This table holds 8 carbon-doped crystals. The gap between filled and empty levels and maximum atomic spin moment shown for each were calculated with HSE06 in VASP 6.6.1. The crystal structures come from an earlier relaxation with PBE.

```
crystal   crystal structure                                                               defect  gap between filled and empty levels (eV)  max. spin moment of an atom (μB)
Pb2TeS                 R-3m  C-doped, −1.5% biaxial strain in the (0001) plane, cell of 28 atoms                                     0.205                              0.00
ZnSiN2                  R3m                                            C-doped, cell of 28 atoms                                     0.000                              0.26
TaNO                 P2_1/c                                            C-doped, cell of 24 atoms                                     1.025                              0.28
YScGaN3                P3m1                                            C-doped, cell of 24 atoms                                     0.534                              0.31
AlGa2N3                P3m1                                            C-doped, cell of 24 atoms                                     0.000                              0.33
AlBN2                     –                                     C-doped, sheet, cell of 32 atoms                                     2.600                              0.34
Si3N4                 I-43d                                            C-doped, cell of 28 atoms                                     2.432                              0.38
Zr3Ge3N8                 R3                                            C-doped, cell of 28 atoms                                     2.060                              0.43
```

I see a tendency for maximum atomic spin moment and gap between filled and empty levels to go up together, with some exceptions. There are exceptions, such as C-doped AlGa2N3 and C-doped TaNO: C-doped AlGa2N3 has the larger maximum atomic spin moment (0.33 μB against 0.28 μB), yet its gap between filled and empty levels is smaller (0.000 eV against 1.025 eV).